### The band gap and volume per atom of crystals that contain oxygen

The band gap and volume per atom of 15 crystals that contain oxygen are shown below. They were computed with Quantum ESPRESSO 7.5 at the PBEsol level.

| crystal | structure | band gap (eV) | volume per atom (Å³) |
|---|---|---|---|
| Ba2SO | P4/mmm | 1.531 | 27.17 |
| Ba2NbRuO6 | Fm-3m | 0.000 | 13.05 |
| La2NiO4 | I4/mmm | 0.000 | 13.86 |
| YGaO3 | R-3c | 4.107 | 10.93 |
| La2YScBe4O10 | P1 | 4.247 | 10.69 |
| ScVCd2O6 | P4/mmm | 0.000 | 11.71 |
| MgZn3Ge4O12 | C2 | 2.124 | 11.11 |
| TiSi3O8 | P3m1 | 4.288 | 18.75 |
| TaPO | P2_1/c | 0.000 | 13.93 |
| BiO2 | I4_1/amd | 0.000 | 17.60 |
| NbCuO3 | R-3 | 1.185 | 11.13 |
| BaCaZr2O6 | Imm2 | 3.722 | 13.78 |
| RbK2TaO8 | I-4 | 3.220 | 15.39 |
| SrCaCu2O4 | P4/mmm | 0.000 | 12.19 |
| Li2TiWO6 | P4/mmm | 0.254 | 11.29 |

In this table, the band gap and the volume per atom show no clear relation.